# Band gap and mean nearest-neighbour distance of sheets that contain antimony from calculation

Covered here: 8 sheets that contain antimony, each with its band gap and mean nearest-neighbour distance as calculated by PBEsol in SIESTA.

| crystal | band gap (eV) | mean nearest-neighbour distance (Å) |
|---|---|---|
| Cd2SbPO6 | 0.5 | 1.88 |
| BiSb3S6 | 0.7 | 2.70 |
| BiSb3Se6 | 0.6 | 2.84 |
| BiSb3Te3Se2S | 0.6 | 2.90 |
| Sb2TeSe2 | 0.8 | 2.92 |
| GeSb2Te3Se | 0.2 | 2.92 |
| InSbTe3 | 0.0 | 2.97 |
| BiSb3Te6 | 0.8 | 3.03 |

Sorted by mean nearest-neighbour distance, the crystals fall in no recognizable order of band gap.